Listed below are 10 crystals that contain lanthanum together with their Fermi velocities, as calculated in VASP at the r2SCAN level. Structural relaxation was carried out earlier with PBE and not repeated for these calculations. Bear in mind that the mean atomic mass is a property of the formula alone and not an output of the calculations.

| crystal | mean Fermi velocity (×10⁵ m/s) | mean atomic mass (u) |
|---|---|---|
| LaY (R-3m) | 3.68 | 114 |
| LaC2 (I4/mmm) | 7.56 | 54 |
| LaZn (CsCl type) | 4.07 | 102 |
| LaPbP (P-6m2) | 5.49 | 126 |
| LaY (NiAs type) | 2.82 | 114 |
| La2AlCu (P4/mmm) | 3.53 | 92 |
| LaNiAg (P-6m2) | 3.75 | 102 |
| LaBi3 (Cu3Au type) | 8.42 | 191 |
| La2CdSi (Amm2) | 2.07 | 105 |
| LaCuAg (P-6m2) | 5.09 | 103 |

Of the crystals listed, LaBi3 has the highest Fermi velocity (8.42 ×10⁵ m/s) and La2CdSi the lowest (2.07 ×10⁵ m/s). We find no clear pattern linking the mean atomic mass to the Fermi velocity in this set.